### Comparing densities of states near the Fermi level across crystals of three elements

The densities of states near the Fermi level shown below were not measured but calculated, with PW91 in FLEUR, for 11 crystals of three elements. The structures used here were not relaxed with the same method but had been relaxed beforehand with PBE. The mean atomic mass is listed only for comparison, since it can be found from the formula without any calculation.

```
crystal	mean atomic mass (u)	DOS within 0.2 eV of the Fermi level (states/eV per atom)
ZrVW (Imma)	108.67	1.178
InFePd6 (P4/mmm)	101.15	0.718
Hf2CN (Pmmn)	95.75	0.193
Ta3NbP4 (Pm)	94.96	0.397
BePbAs2 (R3m)	91.51	0.124
NbW4C5 (I4/mmm)	88.83	0.476
Zn4NiCu (P6/mmm)	63.96	0.285
HfNb4C5 (R-3m)	61.02	0.261
CoMoSi (P-62m)	60.99	1.112
MnAl2Ni (P4/mmm)	41.90	0.453
Na6CO (P-6m2)	20.74	0.331
```

The mean atomic mass and the density of states near the Fermi level do not seem to follow each other in any clear way for the crystals listed.